Here we compare 8 crystals of two elements. We calculate their formation energy, refractive index, Poisson's ratio and elastic constant C11 with LDA, using VASP 6.6.1.

\begin{tabular}{lrrrrr}
\hline
crystal & structure & formation energy (eV/atom) & long-wavelength refractive index & Poisson's ratio & C11 (GPa) \\
\hline
AlAs & zinc blende & -0.47 & 3.1 & 0.271 & 111.85 \\
GaN & zinc blende & -0.81 & 2.4 & 0.266 & 288.59 \\
MgTe & zinc blende & -0.84 & 2.4 & 0.357 & 48.46 \\
AlN & zinc blende & -1.72 & 2.1 & 0.262 & 297.69 \\
GeO2 & rutile & -2.06 & 2.1 & 0.276 & 323.21 \\
BaS & rock salt & -2.25 & 2.3 & 0.272 & 116.60 \\
TiO2 & rutile & -3.45 & 2.8 & 0.302 & 292.92 \\
HfO2 & rutile & -3.94 & 2.2 & 0.305 & 298.06 \\
\hline
\end{tabular}

Of all entries, GeO2 shows the highest elastic constant C11 (323.21 GPa), while MgTe shows the lowest elastic constant C11 (48.46 GPa). The refractive index and the elastic constant C11 mostly move in opposite directions in this table. Compare TiO2 and BaS. The refractive index of TiO2 is higher, 2.8 against 2.3, but its elastic constant C11 is higher: 292.92 GPa against 116.60 GPa.